Calculated maximum shift of a host atom, defect formation energy and density of states near the Fermi level of point defects in crystals that contain carbon

We begin with a table of 10 point defects in crystals that contain carbon, giving the maximum shift of a host atom, defect formation energy and density of states near the Fermi level of each as calculated with PBE in the unnamed program.

```
crystal    crystal structure                                                                  defect  max. shift of a host atom (Å)  defect formation energy (eV)  DOS within 0.4 eV of the Fermi level (states/eV per atom)
Zr3Ta2C5                R-3m                              Zr vacancy (site 2 of 2), cell of 29 atoms                           0.07                           6.3                                                       0.21
Zr6HfC2N5                 Cm                              Zr vacancy (site 5 of 6), cell of 27 atoms                           0.14                           4.2                                                       0.22
ScNbC2                  R-3m  Nb vacancy, −0.5% biaxial strain in the (0001) plane, cell of 27 atoms                           0.12                           9.1                                                       0.36
HfTaC2                  R-3m                                     Ta-on-Hf antisite, cell of 28 atoms                           0.03                           0.8                                                       0.28
Zr3CN                    R3c                                        N interstitial, cell of 31 atoms                           0.14                          -3.3                                                       0.51
Re2C                P6_3/mmc                                            Re vacancy, cell of 23 atoms                           0.12                           4.4                                                       0.39
NbC                NiAs type                                        H interstitial, cell of 37 atoms                           0.08                           1.0                                                       0.45
Si2C                    P3m1                        C-on-Si antisite (next to 4 C), cell of 24 atoms                           0.23                           3.8                                                       0.22
ZrTi2C3                P-3m1                                            Zr vacancy, cell of 23 atoms                           0.07                           8.5                                                       0.30
CrMoCN                  Pmm2                                            Cr vacancy, cell of 31 atoms                           0.12                           2.8                                                       0.36
```

In this table there is no clear relation between the defect formation energy and the maximum shift of a host atom. The defects considered carry no charge, and the energies assume that atoms are exchanged with the pure elements.